## Results for crystals of space group Cmmm that contain tellurium: lattice parameter c, maximum zone-centre phonon frequency without LO shift and lattice parameter b

Calculations with PET-OMAD-S in UPET gave the lattice parameter c, maximum zone-centre phonon frequency without LO shift and lattice parameter b of 6 crystals of space group Cmmm that contain tellurium, which are listed in the table. Unlike the other columns, the mean atomic mass came from the formula rather than from the calculations.

| crystal | c (Å) | max. phonon at Γ, no LO shift (cm⁻¹) | b (Å) | mean atomic mass (u) |
|---|---|---|---|---|
| Mg4TeSeS2 | 3.859 | 355.2 | 10.881 | 45.99 |
| W2TeO9 | 3.837 | 951.9 | 12.853 | 53.27 |
| Cd4TeSeS2 | 3.975 | 195.9 | 11.237 | 90.04 |
| Sn4TeSeS2 | 4.205 | 173.5 | 11.913 | 93.19 |
| W2Te3O3 | 3.774 | 718.3 | 10.563 | 99.81 |
| NbSbTe4 | 4.090 | 188.3 | 9.792 | 120.84 |

- W2TeO9 had the highest maximum zone-centre phonon frequency without LO shift, at 951.9 cm⁻¹, and Sn4TeSeS2 the lowest, at 173.5 cm⁻¹.
- The lattice parameter c mostly fell as the maximum zone-centre phonon frequency without LO shift rose across the table.
- W2TeO9 and W2Te3O3 went against this tendency. W2TeO9 had the higher maximum zone-centre phonon frequency without LO shift (951.9 cm⁻¹ against 718.3 cm⁻¹), yet its lattice parameter c (3.837 Å) was larger than that of W2Te3O3 (3.774 Å).
- The 3 crystals that contain sulfur had a mean maximum zone-centre phonon frequency without LO shift of 241.5 cm⁻¹. The others had a mean of 619.5 cm⁻¹.